### Crystals that contain silver: heat capacity at 300 K and Drude plasma energy

The table lists the heat capacity at 300 K and Drude plasma energy of 13 crystals that contain silver, calculated with PBEsol in VASP 6.6.1.

```json
[
  {"crystal": "NiCu2Ag", "structure": "P4/mmm", "isobaric heat capacity at 300 K (J/(K·mol of atoms))": 24.61, "Drude plasma energy (eV)": 5.953},
  {"crystal": "ScAg", "structure": "CsCl type", "isobaric heat capacity at 300 K (J/(K·mol of atoms))": 25.20, "Drude plasma energy (eV)": 4.976},
  {"crystal": "AgIr3", "structure": "Cu3Au type", "isobaric heat capacity at 300 K (J/(K·mol of atoms))": 25.73, "Drude plasma energy (eV)": 6.444},
  {"crystal": "SrAg2Ge2", "structure": "I4/mmm", "isobaric heat capacity at 300 K (J/(K·mol of atoms))": 25.12, "Drude plasma energy (eV)": 5.491},
  {"crystal": "AlAg", "structure": "P-3m1", "isobaric heat capacity at 300 K (J/(K·mol of atoms))": 24.68, "Drude plasma energy (eV)": 6.718},
  {"crystal": "Ag3Pd", "structure": "Cu3Au type", "isobaric heat capacity at 300 K (J/(K·mol of atoms))": 25.07, "Drude plasma energy (eV)": 7.310},
  {"crystal": "Ag2F", "structure": "CdI2 type", "isobaric heat capacity at 300 K (J/(K·mol of atoms))": 25.30, "Drude plasma energy (eV)": 4.717},
  {"crystal": "Li3Ag", "structure": "Cu3Au type", "isobaric heat capacity at 300 K (J/(K·mol of atoms))": 23.29, "Drude plasma energy (eV)": 6.214},
  {"crystal": "Ag3Rh", "structure": "Cu3Au type", "isobaric heat capacity at 300 K (J/(K·mol of atoms))": 25.26, "Drude plasma energy (eV)": 5.277},
  {"crystal": "ZrAg", "structure": "P4/nmm", "isobaric heat capacity at 300 K (J/(K·mol of atoms))": 24.73, "Drude plasma energy (eV)": 4.596},
  {"crystal": "AlAg3", "structure": "Cu3Au type", "isobaric heat capacity at 300 K (J/(K·mol of atoms))": 25.18, "Drude plasma energy (eV)": 8.421},
  {"crystal": "InAg2Au", "structure": "P-3m1", "isobaric heat capacity at 300 K (J/(K·mol of atoms))": 26.11, "Drude plasma energy (eV)": 8.000},
  {"crystal": "AlAg", "structure": "R-3m", "isobaric heat capacity at 300 K (J/(K·mol of atoms))": 24.60, "Drude plasma energy (eV)": 8.102}
]
```

Of all entries, InAg2Au has the highest heat capacity at 300 K (26.11 J/(K·mol of atoms)) and Li3Ag the lowest (23.29 J/(K·mol of atoms)). The Drude plasma energy and the heat capacity at 300 K show no clear relation in this table.